**Crystals that contain tin: calculated elastic constant C12, longitudinal speed of sound, linear thermal expansion coefficient at 300 K and minimum optical phonon frequency**

Using VASP with PBEsol, we calculated the elastic constant C12, longitudinal speed of sound, linear thermal expansion coefficient at 300 K and minimum optical phonon frequency of 10 crystals that contain tin, and the results are collected in the table.

```
crystal                C12 (GPa)  longitudinal speed of sound (km/s)  linear thermal expansion at 300 K (×10⁻⁶/K)  min. optical phonon at Γ (cm⁻¹)
Ni3Sn (Cu3Au type)           146                               5.586                                        11.77                              146
TiPtSn (half-Heusler)        119                               4.756                                         7.22                              184
AuSn (NiAs type)              83                               3.233                                        14.04                               54
MgAuSn (half-Heusler)         61                               3.726                                        14.05                              133
Si7Sn (P-43m)                 57                               7.109                                         2.94                               89
ZnSnSb2 (I-42d)               37                               3.714                                         5.71                               43
Si5Sn3 (P-4m2)                29                               5.460                                         3.98                               58
TiSnS4 (I-4)                   4                               2.970                                        19.68                               73
GeSnSe4 (I-4)                  1                               2.382                                        13.77                               40
CdSnF6 (R-3)                  -4                               2.732                                        29.84                              100
```

Longitudinal speed of sound and linear thermal expansion coefficient at 300 K tend to move in opposite directions here: where the longitudinal speed of sound is higher, the linear thermal expansion coefficient at 300 K is usually smaller. For Ni3Sn (longitudinal speed of sound 5.586 km/s, linear thermal expansion coefficient at 300 K 11.77 ×10⁻⁶/K) and ZnSnSb2 (longitudinal speed of sound 3.714 km/s, linear thermal expansion coefficient at 300 K 5.71 ×10⁻⁶/K), the tendency fails: the higher longitudinal speed of sound belongs to Ni3Sn, yet its linear thermal expansion coefficient at 300 K is larger. Among all entries, CdSnF6 shows the largest linear thermal expansion coefficient at 300 K (29.84 ×10⁻⁶/K) and Si7Sn the smallest (2.94 ×10⁻⁶/K).